# Calculated maximum shift of a host atom and maximum gap near the Fermi level of point defects in crystals that contain scandium

For 7 point defects in crystals that contain scandium, the table shows the maximum shift of a host atom and maximum gap near the Fermi level. These were obtained from PBEsol calculations in VASP 6.6.1.

| crystal | crystal structure | defect | max. shift of a host atom (Å) | max. gap near the Fermi level (eV) |
|---|---|---|---|---|
| ScF3 | ReO3 type | F vacancy, cell of 31 atoms | 0.074 | 5.35 |
| ScInO3 | R32 | In-on-Sc antisite, cell of 40 atoms | 0.069 | 2.69 |
| MgSc2S4 | spinel | Mg vacancy, cell of 27 atoms | 0.050 | 1.58 |
| ScAlN2 | R-3m | Al vacancy, cell of 27 atoms | 0.160 | 1.12 |
| Sc3InN4 | I4/mmm | Sc vacancy (site 1 of 2), cell of 31 atoms | 0.171 | 0.78 |
| YSc2InN4 | I-4m2 | Sc-on-Y antisite, cell of 32 atoms | 0.076 | 0.67 |
| ScAl2In3N6 | P3m1 | In vacancy (site 2 of 3), cell of 35 atoms | 0.161 | 0.30 |

The maximum gap near the Fermi level of the F vacancy in ScF3 is 5.35 eV, the largest in the table. The maximum gap near the Fermi level of the In vacancy in ScAl2In3N6 is 0.30 eV, the smallest. Crystals with a larger maximum shift of a host atom mostly have a smaller maximum gap near the Fermi level. There are exceptions. The F vacancy in ScF3 does not fit the pattern when set beside the Mg vacancy in MgSc2S4. Its maximum shift of a host atom is larger (0.074 Å against 0.050 Å). Its maximum gap near the Fermi level is larger (5.35 eV against 1.58 eV). Among the crystals, 4 contain nitrogen. Their mean maximum gap near the Fermi level is 0.72 eV, against 3.21 eV for the rest.